For each of 18 crystals of three elements, the table gives the volume per atom and formation energy as calculated with r2SCAN+D3(BJ) in VASP.

\begin{tabular}{lrrr}
\hline
crystal & structure & volume per atom (Å³) & formation energy (eV/atom) \\
\hline
As2I2F11 & C2 & 15.92 & -1.994 \\
Mg3TeSe2 & Cmc2\_1 & 28.00 & -1.316 \\
Hf2CS2 & I4/mmm & 20.30 & -1.085 \\
Hf2Se2C & I4/mmm & 22.16 & -0.946 \\
ZrTiTe4 & P2/m & 28.80 & -0.932 \\
HfPtSe4 & P2/m & 23.36 & -0.917 \\
HfTiTe4 & P2/m & 28.78 & -0.897 \\
W2SeS3 & P2/m & 18.62 & -0.886 \\
W2SeS3 & P2\_1/m & 18.66 & -0.885 \\
GaAgO2 & P4/mmm & 12.62 & -0.875 \\
WMo3Se8 & Imm2 & 20.48 & -0.719 \\
Al3PN2 & Amm2 & 18.03 & -0.387 \\
ReSeS & R3m & 18.66 & -0.259 \\
WMoTe4 & P2\_1/m & 25.90 & -0.202 \\
Sb2Te2Se & Cm & 31.00 & -0.174 \\
As4Te3S3 & C2/m & 24.75 & -0.003 \\
NbGe2Sb & P3m1 & 24.32 & 0.283 \\
GePb2C & P3m1 & 24.70 & 1.001 \\
\hline
\end{tabular}

At 1.001 eV/atom, the formation energy of GePb2C is the highest in the table. The formation energy of As2I2F11, at −1.994 eV/atom, is the lowest. In this table the volume per atom and the formation energy show no clear relation.